## Calculated electron affinity, ionisation energy and minimum direct gap for films that contain tellurium

For 7 films that contain tellurium we calculated the electron affinity, ionisation energy and minimum direct gap with HSEsol in the unnamed plane-wave code, and the table collects those values. Before these calculations, the crystal structures had already been relaxed with PBE.

| crystal | crystal structure | film | electron affinity (eV) | ionisation energy (eV) | minimum direct gap (eV) |
|---|---|---|---|---|---|
| SnPb4Te2Se3(11-20) | R3m | 8.9 Å | 3.66 | 5.09 | 1.488 |
| HgZnTe2(11-20) | R3m | 11.3 Å | 4.09 | 5.56 | 1.468 |
| Li5Ga5Te8S2(11-20) | – | 11 Å, S at the surface | 4.26 | 5.74 | 1.478 |
| CdHgTeSe(11-20) | P3m1 | 11.4 Å | 4.28 | 5.73 | 1.451 |
| Li5Ga5Te8Se2(11-20) | – | 11 Å, Se at the surface | 4.34 | 5.77 | 1.428 |
| InMo3Te3(0001) | P6_3/m | 9.2 Å | 4.38 | 4.83 | 0.452 |
| LiGaTe2(11-20) | – | 11 Å, Te at the surface | 4.40 | 5.76 | 1.354 |

There's a tendency here in the other direction. Where the electron affinity is larger, the minimum direct gap is usually smaller. Against the trend, Li5Ga5Te8S2(11-20) has a larger electron affinity than HgZnTe2(11-20), 4.26 eV against 4.09 eV, and a minimum direct gap that is larger, 1.478 eV against 1.468 eV. For InMo3Te3(0001) and LiGaTe2(11-20) the electron affinity hardly differs (4.38 eV and 4.40 eV), while the minimum direct gap clearly does (0.452 eV and 1.354 eV).